### A table of electron affinity, minimum direct gap, surface energy and mean nearest-neighbour distance for films that contain antimony

The electron affinity, minimum direct gap, surface energy and mean nearest-neighbour distance of 17 films that contain antimony fill the table below. None of these numbers is measured. VASP computes them all with PBE.

```
crystal             crystal structure    film  electron affinity (eV)  minimum direct gap (eV)  surface energy (J/m²)  mean nearest-neighbour distance (Å)
B2SbP(11-20)                     P3m1   8.7 Å                     4.5                    0.636                   0.78                               2.0053
InB2Sb3(100)                     Imm2   3.9 Å                     3.8                    1.081                   0.44                               2.3331
Al4SbAsP2(11-20)                  R3m   4.1 Å                     3.7                    1.955                   0.52                               2.3832
Ga2SbAsP2(100)                   Imm2   3.9 Å                     4.9                    0.171                   0.49                               2.3896
Ga5SbAs2P2(11-20)                 R3m   8.1 Å                     4.0                    1.225                   0.50                               2.4290
Ga3SbAsP(11-20)                  P3m1   8.2 Å                     3.9                    1.114                   0.45                               2.4542
AlInSbP(11-20)                   P3m1   8.6 Å                     3.9                    1.212                   0.44                               2.4827
Ga5SbAs4(11-20)                   R3m   8.3 Å                     3.9                    1.007                   0.48                               2.4949
Al2In3SbAs4(11-20)                R3m   6.5 Å                     4.6                    0.435                   0.47                               2.5801
In5SbAsP3(11-20)                  R3m   6.5 Å                     4.4                    0.697                   0.48                               2.6161
KSbS2(001)                       C2/c  14.8 Å                     3.3                    1.444                   0.13                               2.6380
Sb4Te3Se3(010)                   C2/m   4.1 Å                     3.5                    1.630                   0.11                               2.6654
Al2Ga3Sb5(100)                  I-4m2   8.8 Å                     4.1                    0.590                   0.49                               2.6815
AlSb(110)                 zinc blende  15.4 Å                     4.2                    1.283                   0.55                               2.6863
Sb2Te2Se(010)                      Pm  10.5 Å                     4.5                    0.316                   0.33                               2.8003
SrZn2Sb2(11-20)                 P-3m1   9.1 Å                     3.1                    0.790                   0.40                               2.8119
InSb(10-10)                  wurtzite   8.1 Å                     3.9                    0.736                   0.30                               2.8344
```

The largest minimum direct gap belongs to Al4SbAsP2(11-20) (1.955 eV) and the smallest to Ga2SbAsP2(100) (0.171 eV). Crystals with a larger minimum direct gap mostly have a smaller electron affinity. The trend does not hold for AlSb(110) and SrZn2Sb2(11-20). The minimum direct gap of AlSb(110) (1.283 eV) exceeds that of SrZn2Sb2(11-20) (0.790 eV), while the electron affinity of AlSb(110) (4.2 eV) is larger than the 3.1 eV of SrZn2Sb2(11-20).